# Table of minimum direct gap and ionisation energy for films that contain hafnium

Here you find 9 films that contain hafnium. For each of them, the minimum direct gap and ionisation energy were calculated with r2SCAN in GPAW, and the table shows the results.

| crystal | crystal structure | film | minimum direct gap (eV) | ionisation energy (eV) |
|---|---|---|---|---|
| HfSiO4(010) | Cmmm | 16.4 Å | 2.1 | 7.3 |
| ZrHfSe4(010) | P2_1/m | 4.0 Å | 1.9 | 6.2 |
| HfSi2C3(110) | Cmc2_1 | 5.0 Å | 1.4 | 3.7 |
| HfTiO4(010) | P2_12_12 | 7.6 Å | 3.0 | 6.8 |
| HfSnO4(100) | C2/m | 15.8 Å | 2.7 | 6.2 |
| ZrHfO4(110) | I4_1/a | 3.6 Å | 4.3 | 6.4 |
| Y2HfO5(001) | Cmcm | 16.1 Å | 3.8 | 4.6 |
| HfSnS4(110) | Imma | 7.8 Å | 1.2 | 6.4 |
| Zr2HfS6(11-20) | P-3m1 | 9.4 Å | 0.8 | 5.4 |

The highest ionisation energy in the table belongs to HfSiO4(010) and the lowest ionisation energy to HfSi2C3(110). The minimum direct gap does not follow the ionisation energy in any clear way here.